The table below lists 10 crystals of space group P4/mmm that contain carbon. For each crystal it gives the Fermi velocity and lattice parameter a. All values were calculated with PBEsol in SIESTA 5.4.2.

<table>
<tr><th>crystal</th><th>mean Fermi velocity (×10⁵ m/s)</th><th>a (Å)</th></tr>
<tr><td>TiVC2</td><td>4.45</td><td>2.984</td></tr>
<tr><td>TiVCN</td><td>4.98</td><td>2.944</td></tr>
<tr><td>NbVC2</td><td>5.17</td><td>3.060</td></tr>
<tr><td>VMoC2</td><td>5.62</td><td>3.008</td></tr>
<tr><td>TiNbC2</td><td>6.32</td><td>3.106</td></tr>
<tr><td>ZrNbC2</td><td>6.72</td><td>3.229</td></tr>
<tr><td>TiTaC2</td><td>7.07</td><td>3.104</td></tr>
<tr><td>HfNbC2</td><td>7.10</td><td>3.208</td></tr>
<tr><td>ZrNbCN</td><td>7.94</td><td>3.179</td></tr>
<tr><td>ZrTaCN</td><td>9.07</td><td>3.174</td></tr>
</table>

Let us start with the lattice parameter a. ZrNbC2 has the largest lattice parameter a in the table, at 3.229 Å. TiVCN has the smallest, at 2.944 Å. The lattice parameter a and the Fermi velocity tend to move together. Where the lattice parameter a is larger, the Fermi velocity is usually higher too. A few crystals may not follow this. The trend has exceptions, and ZrNbC2 and ZrTaCN are one example. ZrNbC2 has a larger lattice parameter a than ZrTaCN (3.229 Å versus 3.174 Å). Still, the Fermi velocity of ZrNbC2 is lower (6.72 ×10⁵ m/s versus 9.07 ×10⁵ m/s). Consider TiVC2 2.984 Å, TiNbC2 3.106 Å, TiTaC2 3.104 Å. From one crystal to the next, one element moves down its group. The lattice parameter a goes up at some steps and down at others. Let us compare averages. The 4 crystals that contain vanadium have a mean lattice parameter a of 2.999 Å. The rest have a mean lattice parameter a of 3.167 Å.